Here we consider 8 crystals of space group I4/mmm and report their density, elastic constant C33 and shear modulus, which were calculated at the MACE-MPA-0 level with MACE.

```
crystal    density (g/cm³)  C33 (GPa)  shear modulus (GPa)
SrCaSb                3.97       80.3                23.01
K2SrSb2O7             4.80       70.5                47.76
HfAl8Co4              5.85      295.0                83.91
Zr2VN3                6.70      398.7               110.21
GaNi7P2               7.63      249.3                72.40
V8Au                  8.08      251.6                49.54
HfNb4N5               9.20      473.8               102.35
NbPt2                15.99      464.9                47.08
```

Crystals with a higher elastic constant C33 tend to have a higher density as well. Not every pair follows this pattern. Although HfAl8Co4 has a higher elastic constant C33 than GaNi7P2, 295.0 GPa versus 249.3 GPa, its density of 5.85 g/cm³ is lower than that of GaNi7P2, which is 7.63 g/cm³. A similar elastic constant C33 does not guarantee a similar density. For HfNb4N5 and NbPt2, the elastic constants C33 are 473.8 GPa and 464.9 GPa, while the densities are 9.20 g/cm³ and 15.99 g/cm³. The highest elastic constant C33 in the table belongs to HfNb4N5 (473.8 GPa), and the lowest to K2SrSb2O7 (70.5 GPa).